### Density and mean nearest-neighbour distance across crystals of three elements

This entry records density and mean nearest-neighbour distance for 16 crystals of three elements. None of the values are measured: each comes from a PBEsol calculation in VASP 6.6.1.

```
crystal    structure  density (g/cm³)  mean nearest-neighbour distance (Å)
TaNbO4       P-42_1m            8.011                               2.0105
Na2NiO2       Cmc2_1            3.872                               2.0490
Ba2SiO4       I4/mmm            6.353                               2.0676
Cr5SiB2       I4/mcm            6.543                               2.1117
Ge2Se6C         C222            3.963                               2.1763
Cd3Ni4Si3         Pm            7.525                               2.3955
Ni2Ir4Ge3       Amm2           15.139                               2.4820
HfNiGe5       P4/mmm            8.382                               2.5774
Cd2PF           R-3m            6.478                               2.6324
TaNbAl6         Cmmm            5.790                               2.7047
CrFeBi2        P-3m1           10.754                               2.7226
NbAl2Ru        I-4m2            6.884                               2.7534
CaHfAs2         R-3m            6.952                               2.7576
Hf4AlGe         I422           11.736                               2.7606
Ge2Sb2Te5         P1            6.317                               2.8588
GePbTe2           Pm            7.196                               2.8938
```

As far as this table goes, knowing the density of a crystal tells one little about its mean nearest-neighbour distance. Mean nearest-neighbour distance runs from 2.0105 Å for TaNbO4 up to 2.8938 Å for GePbTe2. With a density of 6.353 g/cm³, Ba2SiO4 is very near Cd2PF at 6.478 g/cm³. The mean nearest-neighbour distance is another matter: 2.0676 Å against 2.6324 Å.